### Crystals of the CsCl type and their computed density, mean nearest-neighbour distance, product of resistivity and mean free path and Drude plasma energy

The table below lists density, mean nearest-neighbour distance, product of resistivity and mean free path and Drude plasma energy for 8 crystals of the CsCl type, all calculated with PBE+rVV10L in VASP.

| crystal | density (g/cm³) | mean nearest-neighbour distance (Å) | resistivity × mean free path (×10⁻¹⁶ Ω m²) | Drude plasma energy (eV) |
|---|---|---|---|---|
| ScCd | 5.977 | 3.051 | 11.514 | 4.117 |
| TiRu | 8.541 | 2.659 | 15.362 | 4.768 |
| ScAg | 6.341 | 2.962 | 10.515 | 4.884 |
| AlNi | 5.921 | 2.499 | 7.386 | 7.126 |
| ScPt | 11.172 | 2.851 | 7.431 | 7.158 |
| ScRu | 7.398 | 2.772 | 6.346 | 7.367 |
| AlPt | 12.592 | 2.669 | 8.042 | 7.983 |
| NbMo | 9.404 | 2.788 | 6.407 | 8.281 |

At one end of the mean nearest-neighbour distance range we find ScCd with 3.051 Å, and at the other end AlNi with 2.499 Å. The Drude plasma energy and the mean nearest-neighbour distance appear to vary independently across this table.